Entries: 15 crystals that contain tin. Columns: transverse speed of sound, Poisson's ratio and minimum optical phonon frequency, as calculated with PET-OMat-S in UPET.

| crystal | structure | transverse speed of sound (km/s) | Poisson's ratio | min. optical phonon at Γ (cm⁻¹) |
|---|---|---|---|---|
| CuAg5Sn2 | Pmm2 | 1.1 | 0.422 | 30.98 |
| PtSnO2 | R-3m | 1.5 | 0.413 | 85.51 |
| Ni3Au2Sn2 | Cm | 1.5 | 0.391 | 67.95 |
| FeMoSn | P6_3/mmc | 2.0 | 0.382 | -45.55 |
| CuPdSn | I4/mmm | 1.9 | 0.349 | 77.14 |
| Co3Cu3Sn2 | Amm2 | 2.4 | 0.322 | 84.79 |
| LiMgPtSn | F-43m | 2.0 | 0.317 | 112.81 |
| NiCuSnBi | P3m1 | 1.9 | 0.315 | 99.97 |
| MgSnBiP | I2_12_12_1 | 1.8 | 0.304 | 54.36 |
| CsRbSnCl6 | F-43m | 1.2 | 0.274 | 23.76 |
| Si3SnO8 | Immm | 5.3 | 0.250 | -137.21 |
| Si3Sn | P-4m2 | 3.5 | 0.246 | 97.60 |
| Sc3SnN | Pm-3m | 3.7 | 0.234 | 142.64 |
| TiMo2SnS8 | C2/m | 2.5 | 0.234 | -77.96 |
| Sc3SnB | Pm-3m | 4.0 | 0.191 | 126.66 |

The transverse speed of sound and the minimum optical phonon frequency show no clear relation in this table. The minimum optical phonon frequency is highest for Sc3SnN and lowest for Si3SnO8, at 142.64 cm⁻¹ and -137.21 cm⁻¹.

Where the table gives a negative frequency, the mode is imaginary. This form of the structure is thus not stable.